Elastic constant C12, Poisson's ratio, maximum zone-centre phonon frequency without LO shift and elastic constant C44 across crystals that contain indium

Calculations with LDA in CP2K 2026.2 gave the elastic constant C12, Poisson's ratio, maximum zone-centre phonon frequency without LO shift and elastic constant C44 listed here. The table holds 12 crystals that contain indium.

| crystal | structure | C12 (GPa) | Poisson's ratio | max. phonon at Γ, no LO shift (cm⁻¹) | C44 (GPa) |
|---|---|---|---|---|---|
| YIn3 | Cu3Au type | 50.7 | 0.3020 | 171 | 34 |
| In4TeSeS2 | P3m1 | 25.6 | 0.2788 | 266 | 12 |
| In2SbP | P-4m2 | 27.2 | 0.2966 | 286 | 34 |
| InP | zinc blende | 56.0 | 0.2937 | 307 | 45 |
| AlGaIn2Sb4 | R3m | 33.8 | 0.2796 | 317 | 24 |
| In3SbP2 | P3m1 | 41.9 | 0.3010 | 320 | 24 |
| GaInS2 | R3m | 30.5 | 0.2594 | 333 | 12 |
| Al2InSbP2 | I-4m2 | 29.4 | 0.2721 | 404 | 48 |
| Al2InP2N | I-4m2 | 65.6 | 0.2971 | 490 | 54 |
| ScInN2 | R-3m | 123.4 | 0.2664 | 594 | 90 |
| InBP2 | P-4m2 | 65.2 | 0.2934 | 650 | 53 |
| InBAsN | P3m1 | 71.5 | 0.2674 | 927 | 44 |

The maximum zone-centre phonon frequency without LO shift ranges from 171 cm⁻¹ for YIn3 to 927 cm⁻¹ for InBAsN. As a rule, a higher elastic constant C12 comes with a higher maximum zone-centre phonon frequency without LO shift. The rule is not strict. Compare YIn3 with Al2InSbP2. YIn3 has the higher elastic constant C12: 50.7 GPa against 29.4 GPa. Its maximum zone-centre phonon frequency without LO shift is lower, though: 171 cm⁻¹ against 404 cm⁻¹.